Here we look at 16 phosphorus-doped crystals. Their distance to the site's neighbours, change in volume per atom and substitution energy, given in the table, come from calculations with PET-OMat-S carried out in UPET.

```
crystal     crystal structure                                                               defect  mean distance to neighbours (Å)  change in volume (%)  substitution energy (eV)
IrO2                 P4_2/mnm                                            P-doped, cell of 24 atoms                            1.788                 −3.40                    −1.435
SiC               zinc blende                                            P-doped, cell of 54 atoms                            2.146                  2.10                     1.427
WSiC2                    P3m1  P-doped, −0.5% biaxial strain in the (0001) plane, cell of 32 atoms                            2.174                  1.59                     1.080
Zn3SeS2                    Cm                                            P-doped, cell of 36 atoms                            2.289                 −0.45                     1.460
Ti2AlC               P6_3/mmc                                            P-doped, cell of 32 atoms                            2.292                  2.87                     1.051
Si7Ge                      Pm                                            P-doped, cell of 32 atoms                            2.374                 −0.57                     0.048
Si9Ge7                     Pm                                            P-doped, cell of 32 atoms                            2.397                 −0.30                     0.125
Hf2TiCN2                 P3m1                                            P-doped, cell of 24 atoms                            2.398                  3.88                     1.283
Zn5HgSe3S3               P3m1                                            P-doped, cell of 36 atoms                            2.409                  0.21                     1.293
MgZnTe2                  P3m1                                            P-doped, cell of 36 atoms                            2.424                 −1.61                     0.948
Ge                   P6_3/mmc    P-doped, −2% biaxial strain in the (0001) plane, cell of 36 atoms                            2.431                 −0.13                     0.149
Hf3CN2                   Immm                                            P-doped, cell of 30 atoms                            2.448                  3.03                     1.693
MgSe                 wurtzite                                            P-doped, cell of 48 atoms                            2.451                 −0.15                     2.065
GeSnTeS                   R3m                                            P-doped, cell of 28 atoms                            2.498                 −2.96                     0.531
GaIn4As5                  R3m                                            P-doped, cell of 40 atoms                            2.552                 −0.55                     0.130
Nb3Se4                 P6_3/m                                            P-doped, cell of 42 atoms                            2.624                 −1.03                    −0.091
```

Of all the crystals in the table, P-doped Nb3Se4 has the largest distance to the site's neighbours, 2.624 Å, and P-doped IrO2 the smallest, 1.788 Å. The distance to the site's neighbours does not follow the change in volume per atom in any obvious way here.

The defect energies are for neutral defects, with atoms exchanged with the pure elements.